### A table of point defects in crystals that contain oxygen: maximum atomic spin moment and gap between filled and empty levels

Here are 8 point defects in crystals that contain oxygen, each with its maximum atomic spin moment and gap between filled and empty levels as calculated using AM05 in SIESTA 5.4.2. The crystal structures had already been relaxed with PBEsol before these calculations were made.

```
crystal,crystal structure,defect,max. spin moment of an atom (μB),gap between filled and empty levels (eV)
MnCr2O4,spinel,"O vacancy (site 1 of 2), cell of 27 atoms",4.47,0.616
HfSnO4,I4_1md,6.25% N,0.81,0.512
BaTiO3,R3m,"V-doped, cell of 35 atoms",0.65,0.000
MgZn2CdO4,Pm,"N-doped, cell of 32 atoms",0.51,0.107
NaLiNb2O6,R3,"F interstitial, cell of 41 atoms",0.38,0.305
Al4SnO8,C2/m,8.33% Pb,0.25,0.000
MgZnGe2O6,R3,"Zn vacancy, cell of 39 atoms",0.24,0.000
Li2TaNbO6,R3,"Li vacancy (site 1 of 2), cell of 39 atoms",0.07,0.000
```

Where the maximum atomic spin moment is larger, the gap between filled and empty levels is usually larger as well. The comparison of V-doped BaTiO3 with the F interstitial in NaLiNb2O6 goes against the trend. With 0.65 μB to 0.38 μB, V-doped BaTiO3 has the larger maximum atomic spin moment, but with 0.000 eV to 0.305 eV, its gap between filled and empty levels is the smaller of the two.